## Crystals that contain magnesium compared by volume per atom, density and formation energy

Using the unnamed code and the r2SCAN+SOC method, we computed the volume per atom, density and formation energy for 10 crystals that contain magnesium, and the table gathers them in one place. Unlike the other columns, the mean atomic mass requires no calculation of the crystal. The formula alone fixes it.

| crystal | mean atomic mass (u) | volume per atom (Å³) | density (g/cm³) | formation energy (eV/atom) |
|---|---|---|---|---|
| Mg2PtSn (P6_3/mmc) | 91 | 19.423 | 7.7 | −0.59 |
| MgSiSbAs (I2_12_12_1) | 62 | 26.605 | 3.9 | −0.24 |
| Mg6Te5Se (C2/m) | 72 | 25.353 | 4.7 | −1.04 |
| Mg3SeS2 (Imm2) | 36 | 23.829 | 2.5 | −1.59 |
| MgZn2 (cubic Laves) | 52 | 16.046 | 5.3 | −0.15 |
| MgZrSeC (P3m1) | 52 | 22.089 | 3.9 | −0.37 |
| Mg2Pt (I4/mcm) | 81 | 18.708 | 7.2 | −0.72 |
| MgCuSn (half-Heusler) | 69 | 19.642 | 5.8 | −0.19 |
| Mg2TaPt3 (P4/mmm) | 136 | 15.678 | 14.4 | −0.79 |
| MgGa3Pt (I4mm) | 86 | 17.638 | 8.1 | −0.42 |

In this table, the formation energy and the mean atomic mass show no clear relation to each other.